Table of defect formation energy and density of states near the Fermi level for point defects in crystals that contain antimony

I calculated the defect formation energy and density of states near the Fermi level of 8 point defects in crystals that contain antimony with PBEsol in GPAW, and the table below lists the results.

```
crystal	crystal structure	defect	defect formation energy (eV)	DOS within 0.4 eV of the Fermi level (states/eV per atom)
BeAuSb	Cmc2_1	Au vacancy, cell of 23 atoms	0.135	0.150
AgSbTe2	R-3m	Ag-on-Sb antisite, cell of 28 atoms	0.222	0.331
MgAuSb	I-4m2	Mg vacancy, −2% biaxial strain in the (001) plane, cell of 23 atoms	0.810	0.176
SrCu2Sb2	P4/nmm	Sb vacancy (4-fold site), cell of 29 atoms	0.823	0.286
GaIn3Sb4	R3m	In-on-Sb antisite (site 4 of 4), cell of 32 atoms	1.207	0.174
TlSbPBr	R3m	Sb vacancy, cell of 27 atoms	1.526	0.246
Ga2SbAs	R3m	As interstitial, cell of 29 atoms	2.417	0.124
MnNiSb	half-Heusler	Sb vacancy, cell of 23 atoms	4.238	0.419
```

There is no clear tendency linking the density of states near the Fermi level to the defect formation energy among these crystals. The Sb vacancy in MnNiSb has the highest density of states near the Fermi level in the table, 0.419 states/eV per atom, and the As interstitial in Ga2SbAs the lowest, 0.124 states/eV per atom.